**Results for crystals that contain titanium: Fermi velocities**

The following table gives the Fermi velocities for 8 crystals that contain titanium. The values are results of PBEsol calculations run in Elk 10.4.9. Prior to these calculations, the structures had been relaxed with PBE. The mean atomic mass is obtained from the formula of each compound and is therefore not an outcome of the calculations.

```
crystal    structure  mean atomic mass (u)  mean Fermi velocity (×10⁵ m/s)
TiH2        fluorite                  16.6                             1.9
TiC          WC type                  29.9                             2.6
TiS      zinc blende                  40.0                             2.5
TiS        NiAs type                  40.0                             2.7
TiTaN2         P-3m1                  64.2                             3.4
TiAlRu2      Heusler                  69.2                             3.3
TiNbRu2      Heusler                  85.7                             3.3
TiTaRu2      Heusler                 107.7                             3.3
```

Among the entries, TiTaN2 has the highest Fermi velocity, at 3.4 ×10⁵ m/s, and TiH2 has the lowest Fermi velocity, at 1.9 ×10⁵ m/s. In general, the Fermi velocity is higher where the mean atomic mass is higher. A counterexample is provided by TiNbRu2 and TiTaN2. The former has the higher mean atomic mass, 85.7 u as opposed to 64.2 u, but the lower Fermi velocity, 3.3 ×10⁵ m/s as opposed to 3.4 ×10⁵ m/s. Taken as a group, the 3 crystals that contain ruthenium have a mean Fermi velocity of 3.3 ×10⁵ m/s, against 2.6 ×10⁵ m/s for the rest of the table.